**Table of calculated outward shift of the neighbours, defect formation energy and maximum shift of a host atom: point defects in crystals that contain arsenic**

We calculate the outward shift of the neighbours, defect formation energy and maximum shift of a host atom of 19 point defects in crystals that contain arsenic with PBEsol, using VASP, and collect the values in the table below.

```
crystal       crystal structure                                                defect  mean outward shift of neighbours (Å)  defect formation energy (eV)  max. shift of a host atom (Å)
Mg3Pb2As2O2              I4/mmm            Mg vacancy (4-fold site), cell of 35 atoms                                 0.125                          5.30                           0.59
Al3In2As5                  Imm2           As vacancy (next to 4 Al), cell of 29 atoms                                -0.173                          3.94                           0.50
Al3In4As2P5                 R3m  As vacancy (next to 3 Al and 1 In), cell of 41 atoms                                -0.276                          3.60                           0.72
Al2SbAs                   P-4m2                          Sb vacancy, cell of 31 atoms                                -0.471                          2.72                           0.66
Na6AsPSe8                   P-4            Na vacancy (site 3 of 4), cell of 31 atoms                                -0.013                          2.53                           0.46
AlIn2As2N                  Imm2                          Al vacancy, cell of 29 atoms                                 0.729                          2.52                           0.73
B2AsN                        Pm            As vacancy (site 1 of 3), cell of 23 atoms                                -0.310                          2.51                           0.59
Na6AsPS8                    P-4      As-on-S antisite (next to 1 P), cell of 32 atoms                                 0.053                          2.46                           0.19
AlIn4SbAs4                  R3m            As vacancy (site 4 of 4), cell of 29 atoms                                -0.338                          2.28                           0.48
AlBAs2               I2_12_12_1      B-on-As antisite (site 1 of 3), cell of 32 atoms                                -0.235                          2.22                           0.41
Cd2AsP3                      C2             P vacancy (next to 2 P), cell of 23 atoms                                -0.604                          1.89                           0.66
AlGa3As2N2                 Cmm2                   Ga-on-Al antisite, cell of 32 atoms                                 0.041                          0.95                           0.05
CaZn2SbAs                  P3m1            Zn vacancy (4-fold site), cell of 29 atoms                                -0.193                          0.89                           0.30
BaInAuAs2                  P3m1     Au-on-As antisite (3-fold site), cell of 30 atoms                                 0.004                          0.63                           0.22
Ga4AsN3                   P-43m                           N vacancy, cell of 31 atoms                                 0.082                          0.46                           0.45
Al6AsP5                   P-4m2      As-on-P antisite (site 3 of 3), cell of 48 atoms                                 0.059                          0.32                           0.06
Ga2AsN                    P-4m2                          As vacancy, cell of 31 atoms                                -0.315                         -0.27                           0.50
Al6SbAs2P3                   C2                    P-on-As antisite, cell of 36 atoms                                -0.065                         -0.28                           0.07
Al3In3Sb4As2               P3m1     As-on-Sb antisite (site 2 of 4), cell of 48 atoms                                -0.127                         -0.32                           0.15
```

The Al vacancy in AlIn2As2N has the largest maximum shift of a host atom in the table, at 0.73 Å, and the Ga-on-Al antisite in AlGa3As2N2 the smallest, at 0.05 Å. A higher defect formation energy tends to go with a larger maximum shift of a host atom in this table. The tendency does not hold between the As-on-S antisite in Na6AsPS8 and the As vacancy in Ga2AsN: the defect formation energy is 2.46 eV for the As-on-S antisite in Na6AsPS8 and -0.27 eV for the As vacancy in Ga2AsN, but the maximum shift of a host atom is 0.19 Å for the As-on-S antisite in Na6AsPS8 and 0.50 Å for the As vacancy in Ga2AsN, so the As-on-S antisite in Na6AsPS8 has the smaller maximum shift of a host atom. Defect energies here are for neutral defects, with the pure elements as the reference for added or removed atoms.